For this exercise we calculated the maximum atomic spin moments of 17 crystals that contain vanadium with r2SCAN+rVV10, using VASP, and collected the results in the table. We did not relax the structures again, since they had already been relaxed with rev-vdW-DF2. Mind that the mean atomic mass was not calculated in the same sense as the other columns: it is fixed by the chemical formula.

```
crystal     structure  mean atomic mass (u)  max. spin moment of an atom (μB)
VMoSnSe6         P3m1                    82                              1.48
VMoTe4          P-6m2                   110                              1.20
VSn2S6          P-3m1                    53                              1.39
ZrVPtSe6         P3m1                    90                              1.62
ZrVSe2S2        P-3m1                    61                              1.37
V2W2Te5Se3       P3m1                   112                              1.16
VMoSe4          P-6m2                    77                              1.12
VMoTe2Se2        P3m1                    93                              1.13
VWTe3Se          P3m1                   116                              1.15
VInP2Cl2           Pm                    50                              1.92
VMoTe2Se2       P-6m2                    93                              1.11
VMo3Te7S         P3m1                   105                              1.11
VS2          P6_3/mmc                    38                              0.99
ZrVMoS6          P3m1                    48                              1.28
VMoSe2S2        P-6m2                    61                              1.08
VPtSnSe6         P3m1                    93                              1.67
VMoS4           P-6m2                    46                              1.00
```

Sorting the crystals by mean atomic mass does not bring any order into the maximum atomic spin moment. The maximum atomic spin moment is largest for VInP2Cl2, at 1.92 μB, and smallest for VS2, at 0.99 μB. Averaged over the 3 crystals that contain tin, the maximum atomic spin moment is 1.51 μB. For the remaining crystals the average is 1.23 μB. Along VMoS4 1.00 μB, VMoSe4 1.12 μB, VMoTe4 1.20 μB, where a single element is replaced by the next one down its group, the maximum atomic spin moment increases steadily.